Calculated values: ionisation energy, surface energy and electron affinity of films that contain oxygen

Listed here are the ionisation energy, surface energy and electron affinity of 14 films that contain oxygen. Each value was computed with PBE in Quantum ESPRESSO.

```
crystal          crystal structure    film  ionisation energy (eV)  surface energy (J/m²)  electron affinity (eV)
HfSiO4(10-10)               P6_3mc   5.1 Å                   7.604                  0.432                   3.034
In2Si2O7(110)                 C2/m  10.5 Å                   7.246                  0.770                   5.145
AlGaO3(100)                   C2/m   6.0 Å                   7.158                  0.376                   4.080
SiO2(100)                   C222_1   8.8 Å                   7.153                  1.526                   4.395
SrMoGeO6(11-20)               P312  10.3 Å                   7.094                  0.562                   4.897
Lu2O3(0001)                  P-3m1  11.5 Å                   6.614                  0.801                   2.706
TiO2(001)                     Pnma   9.1 Å                   6.571                  0.736                   4.093
ZrSO(100)                   P4/nmm   3.6 Å                   6.415                  0.298                   4.364
TaVO5(010)                  P2_1/m   9.4 Å                   6.413                  0.618                   5.243
MgZnO2(11-20)                 P3m1   9.9 Å                   5.780                  1.093                   3.707
ZrO2(100)                 P4_2/nmc   9.0 Å                   5.073                  1.325                   2.190
Mg5ZnO6(100)                  C2/m  19.2 Å                   5.059                  0.855                   1.931
Y2O3(0001)                    R-3c   5.1 Å                   3.357                  1.264                   1.355
K2O(0001)                      P-3   9.1 Å                   1.684                  0.000                   1.413
```

The surface energy ranges from 0.000 J/m² for K2O(0001) to 1.526 J/m² for SiO2(100). In this table, the surface energy does not clearly track the ionisation energy.